**Crystals that contain molybdenum compared by density of states near the Fermi level and elastic constant C13**

Each row is one of 14 crystals that contain molybdenum, with its calculated density of states near the Fermi level and elastic constant C13. The method was PBEsol, and the program was the unnamed code.

| crystal | structure | DOS within 0.2 eV of the Fermi level (states/eV per atom) | C13 (GPa) |
|---|---|---|---|
| HfMoSi2C4 | P3m1 | 0.30 | 134.69 |
| MoB | I4_1/amd | 0.33 | 197.30 |
| ZrNb2MoN4 | P-6m2 | 0.38 | 188.00 |
| TaNbMoC3 | I4mm | 0.39 | 126.91 |
| MoSiC2 | R3m | 0.39 | 121.38 |
| TiMoC2 | P4/mmm | 0.40 | 122.70 |
| Al3Ru4Mo | I4/mmm | 0.41 | 164.72 |
| WMoC | P3m1 | 0.46 | 232.50 |
| Ta2Mo3 | R-3m | 0.48 | 198.95 |
| TaW2Mo3 | P4/mmm | 0.48 | 169.71 |
| Al3Mo4 | P6/mmm | 0.56 | 114.78 |
| IrMo | R-3m | 0.79 | 161.77 |
| Nb2V3Mo | R-3m | 0.83 | 168.61 |
| Nb7Mo | I4/mmm | 1.27 | 146.34 |

In this table the elastic constant C13 neither rises nor falls with the density of states near the Fermi level in any clear way.